**Crystals of two elements and their computed density and mean nearest-neighbour distance**

The table below lists 8 crystals of two elements together with their density and mean nearest-neighbour distance, all of which were calculated with LDA in GPAW 26.7.0.

| crystal | density (g/cm³) | mean nearest-neighbour distance (Å) |
|---|---|---|
| LaGa2 (P6/mmm) | 6.831 | 2.73 |
| ScAu4 (I4/m) | 16.327 | 2.85 |
| WSe3 (P6/mmm) | 5.628 | 2.43 |
| Si7Ge (Pm) | 2.792 | 2.34 |
| TiS2 (CdI2 type) | 3.602 | 2.39 |
| GeS2 (P4_2/nmc) | 3.662 | 2.23 |
| Al7Pt (Fm-3m) | 5.288 | 2.77 |
| AgI (rock salt) | 7.540 | 2.96 |

The density ranges from 2.792 g/cm³ for Si7Ge up to 16.327 g/cm³ for ScAu4, so these two crystals mark the lowest and the highest density in the table. The table suggests that the mean nearest-neighbour distance follows the density in the same direction, so that a higher density generally goes along with a larger mean nearest-neighbour distance. A counterexample is provided by LaGa2, whose density of 6.831 g/cm³ is higher than the 5.288 g/cm³ of Al7Pt, while its mean nearest-neighbour distance (2.73 Å) is nevertheless smaller than the 2.77 Å of Al7Pt.

LDA usually gives volumes slightly smaller than measured ones, and so densities that are slightly too high.